### Tantalum-doped crystals that contain nitrogen compared by density of states near the Fermi level, substitution energy and change in volume per atom

Here 11 tantalum-doped crystals that contain nitrogen are set side by side by their density of states near the Fermi level, substitution energy and change in volume per atom. Every value was computed with PBEsol using the unnamed code.

```json
[
  {"crystal": "WN", "crystal structure": "wurtzite", "defect": "Ta-doped, cell of 36 atoms", "DOS within 0.4 eV of the Fermi level (states/eV per atom)": 0.7, "substitution energy (eV)": -1.1, "change in volume (%)": 0.598},
  {"crystal": "WMo7N8", "crystal structure": "Pmm2", "defect": "Ta-doped, cell of 32 atoms", "DOS within 0.4 eV of the Fermi level (states/eV per atom)": 0.4, "substitution energy (eV)": -1.2, "change in volume (%)": 0.479},
  {"crystal": "Nb2WCN2", "crystal structure": "Amm2", "defect": "Ta-doped, cell of 30 atoms", "DOS within 0.4 eV of the Fermi level (states/eV per atom)": 0.2, "substitution energy (eV)": 0.0, "change in volume (%)": -0.010},
  {"crystal": "Nb4N3", "crystal structure": "I4/mmm", "defect": "Ta-doped, cell of 35 atoms", "DOS within 0.4 eV of the Fermi level (states/eV per atom)": 0.4, "substitution energy (eV)": 0.1, "change in volume (%)": -0.013},
  {"crystal": "Zr3Hf2NbN6", "crystal structure": "P3m1", "defect": "Ta-doped, cell of 48 atoms", "DOS within 0.4 eV of the Fermi level (states/eV per atom)": 0.3, "substitution energy (eV)": 0.0, "change in volume (%)": -0.024},
  {"crystal": "Zr3NbC2N2", "crystal structure": "R-3m", "defect": "Ta-doped, cell of 32 atoms", "DOS within 0.4 eV of the Fermi level (states/eV per atom)": 0.3, "substitution energy (eV)": -0.2, "change in volume (%)": -0.063},
  {"crystal": "YNbN2", "crystal structure": "P6_3/mmc", "defect": "Ta-doped, cell of 32 atoms", "DOS within 0.4 eV of the Fermi level (states/eV per atom)": 0.0, "substitution energy (eV)": 0.0, "change in volume (%)": -0.064},
  {"crystal": "Zr2NbC2N", "crystal structure": "P-3m1", "defect": "Ta-doped, cell of 24 atoms", "DOS within 0.4 eV of the Fermi level (states/eV per atom)": 0.3, "substitution energy (eV)": -0.2, "change in volume (%)": -0.094},
  {"crystal": "Hf4TiC2N3", "crystal structure": "R3m", "defect": "Ta-doped, cell of 30 atoms", "DOS within 0.4 eV of the Fermi level (states/eV per atom)": 0.3, "substitution energy (eV)": 0.4, "change in volume (%)": -0.883},
  {"crystal": "Zr2TiN3", "crystal structure": "P-3m1", "defect": "Ta-doped, cell of 24 atoms", "DOS within 0.4 eV of the Fermi level (states/eV per atom)": 0.3, "substitution energy (eV)": 1.5, "change in volume (%)": -1.118},
  {"crystal": "ZrHfN", "crystal structure": "Pmn2_1", "defect": "Ta-doped, cell of 24 atoms", "DOS within 0.4 eV of the Fermi level (states/eV per atom)": 0.4, "substitution energy (eV)": 0.6, "change in volume (%)": -1.327}
]
```

Of all the crystals listed, Ta-doped Zr2TiN3 has the highest substitution energy, namely 1.5 eV, and Ta-doped WMo7N8 the lowest, namely -1.2 eV. In most cases, the crystals with the larger change in volume per atom turn out to be the ones with the lower substitution energy. Not every crystal follows suit. Although Ta-doped Nb4N3 exceeds Ta-doped Zr2NbC2N in change in volume per atom, with -0.013 % against -0.094 %, its substitution energy of 0.1 eV is higher than that of Ta-doped Zr2NbC2N, which is -0.2 eV.

These are neutral defects, and their energies are measured against the pure elements with which atoms are exchanged.